This page collects the maximum atomic spin moment and maximum gap near the Fermi level of 12 lead-doped crystals, as calculated with LAK in VASP 6.6.1. For the structures, we used geometries relaxed with r2SCAN.

| crystal | crystal structure | defect | max. spin moment of an atom (μB) | max. gap near the Fermi level (eV) |
|---|---|---|---|---|
| CdAs2 | I4_122 | Pb-doped, cell of 24 atoms | 0.357 | 0.237 |
| ScInN2 | P3m1 | Pb-doped, cell of 36 atoms | 0.149 | 0.874 |
| Al8SbAs7 | C2 | Pb-doped, cell of 32 atoms | 0.126 | 0.880 |
| BiSbS3 | – | Pb-doped, sheet, cell of 20 atoms | 0.138 | 1.074 |
| NaInSe2 | R-3m | Pb-doped, cell of 28 atoms | 0.087 | 1.272 |
| KNa2BN2 | I4/mmm | Pb-doped, cell of 30 atoms | 0.425 | 1.309 |
| Na3ClO | Pm-3m | Pb-doped, cell of 40 atoms | 0.274 | 1.465 |
| AlGa2InO6 | R3 | Pb-doped, cell of 40 atoms | 0.224 | 1.618 |
| GaAlN2 | P3m1 | Pb-doped, cell of 36 atoms | 0.217 | 1.644 |
| ScBiO3 | R3c | Pb-doped, cell of 30 atoms | 0.231 | 1.649 |
| NaMgBO3 | C2/c | Pb-doped, cell of 36 atoms | 0.290 | 2.320 |
| AlBN2 | P-4m2 | Pb-doped, cell of 32 atoms | 0.161 | 2.405 |

The table shows no clear relationship between the maximum atomic spin moment and the maximum gap near the Fermi level. Averaged over the 3 entries that contain indium, the maximum atomic spin moment comes to 0.153 μB, against 0.247 μB for the remaining crystals. Pb-doped KNa2BN2 has the largest maximum atomic spin moment in the table, at 0.425 μB, while Pb-doped NaInSe2 has the smallest maximum atomic spin moment, at 0.087 μB.